Band gaps across crystals of space group P-6m2 that contain carbon

The rows hold 10 crystals of space group P-6m2 that contain carbon. Their band gaps are calculated values, obtained with r2SCAN+rVV10 in VASP. All crystal structures had been relaxed with r2SCAN before these calculations. The mean atomic masses need no calculation. The formulas fix them.

```
crystal     band gap (eV)  mean atomic mass (u)
KMnCO3F               2.8                    25
KCdCO3F               2.6                    33
KZnCO3F               2.0                    26
Ba2Li2CS              0.7                    55
KHgCO3F               0.6                    46
Hf3TiAl2C2            0.0                    83
Ba2Ag2CS              0.0                    89
Ba2Cu2CS              0.0                    74
TaWC2                 0.0                    97
Ta2NbC3               0.0                    82
```

Mean atomic mass and band gap run in opposite directions, as a rule. A higher mean atomic mass mostly comes with a smaller band gap. One exception is KCdCO3F. Its mean atomic mass is higher than that of KZnCO3F, 33 u against 26 u. Yet its band gap is larger, 2.6 eV against 2.0 eV. The mean band gap is 2.0 eV for the 4 crystals that contain fluorine, and 0.1 eV for the rest. Down one group of the periodic table: KZnCO3F 2.0 eV, KCdCO3F 2.6 eV, KHgCO3F 0.6 eV. The band gap does not change in one direction throughout.